**Calculated lattice parameter a and elastic constant C44 of crystals with the cubic perovskite structure**

The table below lists the lattice parameter a and elastic constant C44 I have calculated so far for 17 crystals with the cubic perovskite structure, using PET-OMat-S in UPET 0.3.1.

| crystal | a (Å) | C44 (GPa) |
|---|---|---|
| KTaO3 | 4.0267 | 97 |
| CsHgCl3 | 5.3998 | 9 |
| CsMgF3 | 4.2543 | 49 |
| RbBiO3 | 4.3387 | 50 |
| LaTlO3 | 4.3027 | 24 |
| NdFeS3 | 4.5457 | 16 |
| TiVO3 | 3.8567 | 47 |
| CsMnF3 | 4.3967 | 31 |
| SnPbO3 | 4.1272 | 75 |
| NaTaO3 | 3.9795 | 77 |
| YTiO3 | 3.8946 | 21 |
| RbPbBr3 | 5.9820 | 4 |
| CsCdBr3 | 5.6215 | 10 |
| LiTaO3 | 3.9599 | 67 |
| SrMoO3 | 4.0662 | 55 |
| BaCrO3 | 3.9825 | 113 |
| CsSrI3 | 6.4781 | 3 |

Broadly, a crystal with a higher elastic constant C44 has a smaller lattice parameter a in these results. The trend fails for SnPbO3 and YTiO3. SnPbO3 leads in elastic constant C44, 75 GPa to 21 GPa, and yet its lattice parameter a of 4.1272 Å is larger than the 3.8946 Å of YTiO3. KTaO3 and TiVO3 break the tendency as well. In my results KTaO3 has the higher elastic constant C44, 97 GPa against 47 GPa for TiVO3, while its lattice parameter a of 4.0267 Å is larger than the 3.8567 Å I obtained for TiVO3.